Change in volume per atom and distance to the site's neighbours of gallium-doped crystals

For 8 gallium-doped crystals, we calculated the change in volume per atom and distance to the site's neighbours with SevenNet-l3i5 in SevenNet 0.13.0, and the results are collected in the table below.

| crystal | crystal structure | defect | change in volume (%) | mean distance to neighbours (Å) |
|---|---|---|---|---|
| Si3GeO8 | C2 | Ga-doped, cell of 24 atoms | 5.39 | 1.825 |
| ZnGeO3 | Pnma | Ga-doped, cell of 40 atoms | 0.45 | 1.997 |
| NbSiC2 | P3m1 | Ga-doped, cell of 36 atoms | 1.40 | 2.079 |
| Zn3Al2S6 | R3 | Ga-doped, cell of 33 atoms | 0.32 | 2.337 |
| Si5Ge2 | R3m | Ga-doped, cell of 42 atoms | 0.68 | 2.443 |
| Cu2HgSiSe4 | I-4 | Ga-doped, cell of 32 atoms | 0.63 | 2.455 |
| SiGe11 | P3m1 | Ga-doped, cell of 48 atoms | 0.36 | 2.497 |
| GeSn | P3m1 | Ga-doped, cell of 32 atoms | −1.41 | 2.562 |

Ga-doped GeSn shows the largest distance to the site's neighbours in the set, 2.562 Å, and Ga-doped Si3GeO8 the smallest, 1.825 Å. A larger change in volume per atom mostly goes together with a smaller distance to the site's neighbours. Exceptions do occur. Ga-doped Si5Ge2 has a larger change in volume per atom than Ga-doped ZnGeO3 (0.68 % against 0.45 %), yet its distance to the site's neighbours is larger (2.443 Å against 1.997 Å).